Table of lattice parameter c, formation energy and volume per atom for crystals of space group P-6c2 that contain oxygen

We calculate the lattice parameter c, formation energy and volume per atom of 15 crystals of space group P-6c2 that contain oxygen. We use PBE+U and run the calculations in VASP. The table below shows the results. The column of mean atomic mass needs no calculation. The formula determines it.

| crystal | c (Å) | formation energy (eV/atom) | volume per atom (Å³) | mean atomic mass (u) |
|---|---|---|---|---|
| EuSi3GeO9 | 9.70 | −3.049 | 12.88 | 32.35 |
| BaCr4O9 | 10.40 | −2.177 | 15.42 | 34.95 |
| BaMn3SnO9 | 10.38 | −1.899 | 16.36 | 40.35 |
| BaMnGe3O9 | 10.16 | −2.273 | 14.72 | 39.58 |
| CsMn3MoO9 | 10.11 | −1.768 | 17.62 | 38.40 |
| CsMnP3O9 | 10.31 | −2.648 | 15.68 | 30.34 |
| SrVGe3O9 | 10.29 | −2.392 | 14.45 | 35.75 |
| VTlGe3O9 | 10.04 | −2.017 | 15.32 | 44.09 |
| KMnAs3O9 | 10.60 | −1.842 | 16.59 | 33.06 |
| RbNiP3O9 | 9.91 | −2.510 | 14.08 | 27.22 |
| TaCr3TlO9 | 10.51 | −2.170 | 16.90 | 48.95 |
| RbVSi3O9 | 9.69 | −2.906 | 13.93 | 26.05 |
| RbCaV3O9 | 10.93 | −2.604 | 18.99 | 30.17 |
| KVSi3O9 | 9.69 | −2.908 | 13.64 | 22.73 |
| CsVSi3O9 | 9.71 | −2.901 | 14.34 | 29.44 |

The table shows a trend. The lattice parameter c is usually larger in crystals whose volume per atom is larger. BaCr4O9 has a volume per atom of 15.42 Å³ and a lattice parameter c of 10.40 Å. CsMn3MoO9 has a larger volume per atom, 17.62 Å³. Its lattice parameter c, 10.11 Å, is nonetheless smaller. This pair goes against the trend. Keep in mind that calculations of this kind cannot tell us whether every crystal here can be made. Some are only known on paper.